Mean nearest-neighbour distance and density across crystals of three elements

Each row holds one of 9 crystals of three elements, with its mean nearest-neighbour distance and density as calculated by PET-OMAD-S in UPET 0.3.1.

```
crystal           mean nearest-neighbour distance (Å)  density (g/cm³)
Mg2TeSe (R-3m)                                   2.81             4.62
Li3BiSe4 (Cmmm)                                  2.73             5.59
La2TeO2 (I4/mmm)                                 2.61             6.84
PdTeSe (P3m1)                                    2.60             8.13
YCr6Ge6 (P6/mmm)                                 2.54             7.69
Al4SbAs3 (I-42m)                                 2.49             3.88
NbWS4 (Cmmm)                                     2.38             5.97
Cu3AsP (Pmm2)                                    2.30             6.25
InAgO2 (R-3m)                                    2.09             7.20
```

Knowing the density of a crystal here tells little about its mean nearest-neighbour distance. The table's highest density belongs to PdTeSe (8.13 g/cm³), its lowest to Al4SbAs3 (3.88 g/cm³).